Calculated band gap on the k-point mesh and formation energy for crystals of three elements

For 7 crystals of three elements, we calculated the band gap on the k-point mesh and formation energy with PBE+U in VASP 6.6.1, and the results are collected below. A gap below 0.1 eV counts as zero.

| crystal | structure | gap on the k-point mesh (eV) | formation energy (eV/atom) |
|---|---|---|---|
| CdCoF4 | I4_1/a | 2.5 | -2.397 |
| VCdF5 | Cmcm | 2.2 | -2.896 |
| Cr4PbO9 | P2/c | 0.5 | -1.838 |
| Eu3Ga2Ni6 | Im-3m | 0.0 | -0.260 |
| Eu4Ga12Pd | Im-3m | 0.0 | -0.429 |
| Eu2Al3Au6 | R-3c | 0.0 | -0.664 |
| Cr7AgO12 | Im-3 | 0.0 | -1.937 |

Eu3Ga2Ni6 has the highest formation energy in the table, at -0.260 eV/atom, while VCdF5 has the lowest formation energy, at -2.896 eV/atom. A higher formation energy tends to go with a smaller band gap on the k-point mesh, although not in every case. This does not hold for CdCoF4 and VCdF5. The formation energy of CdCoF4 is higher (-2.397 eV/atom against -2.896 eV/atom), but its band gap on the k-point mesh of 2.5 eV is larger than the 2.2 eV of VCdF5. Averaged over the 3 entries that contain europium, the formation energy comes to -0.451 eV/atom, against -2.267 eV/atom for the remaining crystals.